Results for crystals that contain selenium: band gap, mean nearest-neighbour distance and formation energy

Using VASP at the r2SCAN level, the band gap, mean nearest-neighbour distance and formation energy were computed for 9 crystals that contain selenium, and the table below reports them.

```json
[
  {"crystal": "Cd2TeSe", "structure": "R3m", "band gap (eV)": 0.633, "mean nearest-neighbour distance (Å)": 2.7044, "formation energy (eV/atom)": -0.64},
  {"crystal": "Sn2Pb2TeSe3", "structure": "P4/mmm", "band gap (eV)": 0.000, "mean nearest-neighbour distance (Å)": 3.0970, "formation energy (eV/atom)": -0.46},
  {"crystal": "MgCdHg8Se10", "structure": "P3m1", "band gap (eV)": 0.000, "mean nearest-neighbour distance (Å)": 2.6639, "formation energy (eV/atom)": -0.40},
  {"crystal": "MgAg2GeSe4", "structure": "Ama2", "band gap (eV)": 0.000, "mean nearest-neighbour distance (Å)": 2.4789, "formation energy (eV/atom)": -0.43},
  {"crystal": "Sn6SeS5", "structure": "P2/m", "band gap (eV)": 0.000, "mean nearest-neighbour distance (Å)": 2.9095, "formation energy (eV/atom)": -0.39},
  {"crystal": "Ge2Sb2Te4Se", "structure": "Cm", "band gap (eV)": 0.286, "mean nearest-neighbour distance (Å)": 2.7608, "formation energy (eV/atom)": -0.06},
  {"crystal": "Si2GeSnSe8", "structure": "P3", "band gap (eV)": 0.153, "mean nearest-neighbour distance (Å)": 2.3004, "formation energy (eV/atom)": -0.13},
  {"crystal": "HgPbSe2", "structure": "R-3m", "band gap (eV)": 0.000, "mean nearest-neighbour distance (Å)": 2.9455, "formation energy (eV/atom)": -0.37},
  {"crystal": "Zr4SeC2S", "structure": "P-3m1", "band gap (eV)": 0.000, "mean nearest-neighbour distance (Å)": 2.4366, "formation energy (eV/atom)": -1.51}
]
```

The formation energy gives little indication of the band gap here, since the two do not follow each other in any clear way. Among all entries, Ge2Sb2Te4Se shows the highest formation energy and Zr4SeC2S the lowest formation energy, with values of -0.06 eV/atom and -1.51 eV/atom respectively. The 3 crystals that contain germanium have a mean formation energy of -0.21 eV/atom, while the remaining crystals average -0.63 eV/atom.